### Results for crystals that contain oxygen: elastic constants C13

Using MACE at the MACE-MPA-0 level, the elastic constants C13 were computed for 14 crystals that contain oxygen, and the table below reports them. The mean atomic mass is taken from the chemical formula and does not depend on the calculations.

```
crystal              mean atomic mass (u)  C13 (GPa)
LaEuO3 (P3m1)                        67.8      71.90
FeNi2PO6 (R3)                        30.0     133.61
Si3SnO8 (P-4)                        27.6      23.67
HfTa2O6 (I4/mmm)                     70.7     174.96
YCuTeO (P3m1)                        74.0      27.84
MgCdO2 (R3m)                         42.2      65.16
ZnCd2CuO4 (P3m1)                     52.2      87.95
Sr2TiMnO6 (P4/mmm)                   37.4      80.90
Eu2ZrTiO6 (P4/mmm)                   53.9      87.83
ZnAl2SnO6 (P-6m2)                    33.4      83.97
Sr3BAsO3 (P6_3/mmc)                  49.6      24.61
Zn2In2O5 (P6_3/mmc)                  48.9      82.49
Bi2SO2 (I4/mmm)                      96.4      48.79
BaMgSO (R3m)                         52.4      32.31
```

The highest elastic constant C13 in this set belongs to HfTa2O6 (174.96 GPa), and the lowest elastic constant C13 belongs to Si3SnO8 (23.67 GPa). The values for mean atomic mass and elastic constant C13 appear unrelated in this table.